Calculations with MS2 in GPAW 26.7.0 gave band gaps for 14 crystals of space group C2/m. The results are listed below. The structures used here come from a relaxation with PBE. That step came first. The mean atomic mass follows directly from the formula. It was not calculated.

| crystal | mean atomic mass (u) | band gap (eV) |
|---|---|---|
| TiO2 | 27 | 3.1 |
| Li6Br3N | 30 | 2.7 |
| Zn2Al2GaInO8 | 36 | 2.5 |
| V2CoNiSi8 | 37 | 0.0 |
| Ga2O3 | 37 | 2.2 |
| Si2Ge | 43 | 1.0 |
| Y4AlN5 | 45 | 0.7 |
| CoNiRu2Si8 | 45 | 0.0 |
| InCu7O4 | 52 | 0.5 |
| In2O3 | 56 | 1.0 |
| NiCu6 | 63 | 0.0 |
| MgAg2SnSe4 | 84 | 0.0 |
| MgAu2SnSe4 | 107 | 0.0 |
| Cs4LiAgBi2 | 133 | 0.9 |

Crystals with a higher mean atomic mass mostly have a smaller band gap. In2O3 does not follow this. Its mean atomic mass is higher than that of V2CoNiSi8, 56 u against 37 u. Yet its band gap is larger: 1.0 eV against 0.0 eV. Of the crystals in the table, 3 contain nickel. Mean band gap of this group: 0.0 eV. Mean band gap of the others: 1.3 eV.